Table of maximum zone-centre phonon frequency without LO shift, Poisson's ratio and volume per atom for crystals that contain germanium

Using UPET 0.3.1, the maximum zone-centre phonon frequency without LO shift, Poisson's ratio and volume per atom of the 10 crystals that contain germanium collected in this table were computed with PET-OMat-S.

```
crystal,structure,"max. phonon at Γ, no LO shift (cm⁻¹)",Poisson's ratio,volume per atom (Å³)
CaY2Ge2,P4/mbm,218,0.25,24.9
ZrSiGe2,Amm2,328,0.30,21.0
Ta3SiGe5,C2,343,0.24,16.2
Ni2Ru2SiGe3,Pm,369,0.32,14.0
NiMoSiGe,Pmm2,385,0.36,13.5
Si4Ge5Pb,R3m,386,0.27,23.9
TiNbSiGe,Cm,396,0.31,16.2
Mo10Si3Ge3,Fmm2,412,0.29,14.9
Ni2Pt2SiGe,P4mm,427,0.38,13.4
Li4SiGeSe6,Cm,450,0.29,24.0
```

Moving to entries with a higher Poisson's ratio, one usually finds that the volume per atom is smaller. This does not hold for Li4SiGeSe6 compared with Ta3SiGe5. With a higher Poisson's ratio, 0.29 versus 0.24, Li4SiGeSe6 nonetheless has a larger volume per atom, 24.0 Å³ versus 16.2 Å³. Averaged over the 3 entries that contain nickel, the Poisson's ratio is 0.35, whereas the remaining crystals average 0.28. Of all entries, Ta3SiGe5 has the lowest Poisson's ratio at 0.24, whereas Ni2Pt2SiGe reaches 0.38, the highest Poisson's ratio listed.